The table below lists the density of states near the Fermi level, density and mean nearest-neighbour distance of 7 crystals of space group Fmmm, calculated at the LAK level with VASP.

\begin{tabular}{lrrr}
\hline
crystal & DOS within 0.2 eV of the Fermi level (states/eV per atom) & density (g/cm³) & mean nearest-neighbour distance (Å) \\
\hline
TaW2 & 0.467 & 17.9 & 2.74 \\
W2Mo & 0.399 & 15.8 & 2.75 \\
W4Mo3 & 0.439 & 14.8 & 2.77 \\
WMo6 & 0.503 & 11.0 & 2.77 \\
VW2Si6 & 0.287 & 8.1 & 2.58 \\
Ta2VSi6 & 0.306 & 7.6 & 2.61 \\
GeSn & 0.367 & 6.3 & 2.76 \\
\hline
\end{tabular}

The density of states near the Fermi level and the mean nearest-neighbour distance tend to increase together, so that crystals whose density of states near the Fermi level is higher mostly show a larger mean nearest-neighbour distance. This trend does not hold for every pair, however. Of TaW2 and GeSn, TaW2 has the higher density of states near the Fermi level (0.467 states/eV per atom against 0.367 states/eV per atom), yet its mean nearest-neighbour distance (2.74 Å) is smaller than that of GeSn (2.76 Å). The 3 crystals that contain molybdenum have a mean density of states near the Fermi level of 0.447 states/eV per atom, while the remaining ones average 0.357 states/eV per atom. Among the crystals in the table, WMo6 has the highest density of states near the Fermi level (0.503 states/eV per atom), whereas VW2Si6 has the lowest (0.287 states/eV per atom).